### Sheets that contain zirconium: mean nearest-neighbour distance, band gap and layer spacing

Calculations with rev-vdW-DF2 in VASP were carried out for 14 sheets that contain zirconium. The table gives the resulting mean nearest-neighbour distance, band gap and layer spacing.

```
crystal,form,mean nearest-neighbour distance (Å),band gap (eV),layer spacing (Å)
ZrSeS,3 layers,2.61,0.5,6.00
ZrHf4Se10,2 layers,2.67,0.4,6.17
Zr2Se3S,2 layers,2.63,0.4,6.09
ZrI2,2 layers,2.93,0.3,7.48
ZrSn2Se3S3,2 layers,2.61,0.2,6.09
ZrTaSe2S2,3 layers,2.54,0.0,6.03
ZrMoTe2Se2,2 layers,2.67,0.0,7.14
ZrSiTe,2 layers,2.78,0.0,9.68
ZrNbTe2S2,2 layers,2.61,0.0,6.47
ZrTiTe4,2 layers,2.81,0.0,6.64
Zr2TiSe6,2 layers,2.62,0.0,6.10
ZrPtTe2S2,2 layers,2.55,0.0,6.25
ZrTe5,2 layers,2.91,0.0,7.33
ZrHfTe2Se2,2 layers,2.75,0.0,6.54
```

The largest mean nearest-neighbour distance in the table belongs to ZrI2, at 2.93 Å. The smallest belongs to ZrTaSe2S2, at 2.54 Å. There is a general tendency for the layer spacing to be larger in crystals whose mean nearest-neighbour distance is larger. Comparing Zr2Se3S with ZrPtTe2S2 gives a counterexample. The mean nearest-neighbour distance is larger for Zr2Se3S (2.63 Å against 2.55 Å), while the layer spacing is smaller (6.09 Å against 6.25 Å). The same departure is seen for ZrHf4Se10 relative to ZrNbTe2S2. Although ZrHf4Se10 has the larger mean nearest-neighbour distance (2.67 Å against 2.61 Å for ZrNbTe2S2), its layer spacing, 6.17 Å, is smaller than that of ZrNbTe2S2, which is 6.47 Å.